Here are 12 crystals of the CsCl type. For each one we give the volume per atom and elastic constant C44, calculated with SevenNet-l3i5 in SevenNet.

| crystal | volume per atom (Å³) | C44 (GPa) |
|---|---|---|
| LiMg | 20.2 | 13 |
| PtSn | 19.3 | 1 |
| ScAl | 19.3 | 40 |
| CdPd | 17.7 | 36 |
| TiAg | 17.5 | 54 |
| NbMo | 17.1 | 38 |
| MgPd | 16.2 | 37 |
| AlPd | 14.6 | 39 |
| ZnPd | 14.5 | 39 |
| GaNi | 12.4 | 44 |
| FeCo | 11.5 | 92 |
| NiB | 7.6 | 53 |

In most cases a higher elastic constant C44 goes with a smaller volume per atom. The tendency does not always hold. For ScAl the elastic constant C44 is 40 GPa, for MgPd it is 37 GPa. The volume per atom of ScAl is 19.3 Å³, which is larger than the 16.2 Å³ of MgPd. Also look at TiAg and ZnPd. With 54 GPa, TiAg has a higher elastic constant C44 than ZnPd, which has 39 GPa. The volume per atom does not follow. It is 17.5 Å³ for TiAg and 14.5 Å³ for ZnPd. So the volume per atom of TiAg is larger. The largest volume per atom belongs to LiMg (20.2 Å³). The smallest volume per atom belongs to NiB (7.6 Å³). Compare TiAg with NiB. The elastic constant C44 is almost equal (54 GPa and 53 GPa). The volume per atom is not: 17.5 Å³ for TiAg, 7.6 Å³ for NiB.